Computed change in volume per atom and distance to the site's neighbours of point defects in crystals that contain gallium

The table below lists change in volume per atom and distance to the site's neighbours for 10 point defects in crystals that contain gallium. All values were calculated with r2SCAN in VASP 6.6.1.

```
crystal     crystal structure                      defect  change in volume (%)  mean distance to neighbours (Å)
Ga2In2AsP3                R3m  Se-doped, cell of 32 atoms                   2.0                           2.6531
Ga2Se3                     Cc                      25% Ge                   4.1                           2.5290
K2NaGaAs2                C2/c  Pb-doped, cell of 24 atoms                   4.0                           2.8265
Al3Ga2P5                   Cm                    11.1% Zn                  -0.2                           2.3615
Al3Ga2InN6                 Pm  As-doped, cell of 24 atoms                   6.6                           2.2918
AlGaSbAs                  R3m  Se-doped, cell of 28 atoms                  -0.8                           2.5640
ZrGa2                    Cmmm                    8.33% Hf                  -0.3                           2.9353
GaInAsN                  P3m1  Cd-doped, cell of 36 atoms                   0.2                           2.3553
GaIn3P4                 P-43m                    6.25% Te                   3.1                           2.8249
Al2GaInN4               P-42m  Ti-doped, cell of 32 atoms                   0.9                           2.0319
```

No clear link between the distance to the site's neighbours and the change in volume per atom appears in these results. The change in volume per atom of As-doped Al3Ga2InN6 is the largest in the set (6.6 %). The change in volume per atom of Se-doped AlGaSbAs is the smallest (-0.8 %). Compare Ga2Se3 with 25% Ge and Se-doped AlGaSbAs. Distance to the site's neighbours: 2.5290 Å and 2.5640 Å, almost equal. Change in volume per atom: 4.1 % and -0.8 %, clearly apart.